Crystals of space group I4/mmm: formation energy and mean nearest-neighbour distance

This table holds calculated formation energy and mean nearest-neighbour distance for 14 crystals of space group I4/mmm. The method was PET-MAD-S 1.6, run in UPET 0.3.1. One column is different: the mean atomic mass is taken from the formula, not from the calculations.

```
crystal   formation energy (eV/atom)  mean nearest-neighbour distance (Å)  mean atomic mass (u)
Li2CN2                         -0.82                                1.561                 10.78
KLi2BN2                        -0.90                                1.856                 15.30
ZrV3N4                         -1.28                                2.083                 37.51
Nb2S5                          -0.60                                2.335                 49.44
BaZn2P2                        -0.85                                2.648                 66.01
Cs2AuF4                        -2.15                                2.426                 76.97
Zr2Ta3C5                       -0.86                                2.235                 78.54
LaRu2P2                        -1.18                                2.503                 80.60
Zr2Zn                          -0.22                                2.919                 82.61
LiAg3                          -0.11                                2.856                 82.64
In5Te3S2                       -0.44                                2.871                102.10
TaNb6                           0.00                                2.870                105.48
PtRh3                          -0.07                                2.714                125.95
Nb2W3                          -0.02                                2.773                147.47
```

On the whole, a crystal with a higher formation energy also has a higher mean atomic mass. This is a tendency, not a law. Compare Li2CN2 and Cs2AuF4. Li2CN2 has the higher formation energy, -0.82 eV/atom against -2.15 eV/atom. But its mean atomic mass, 10.78 u, is lower than the 76.97 u of Cs2AuF4.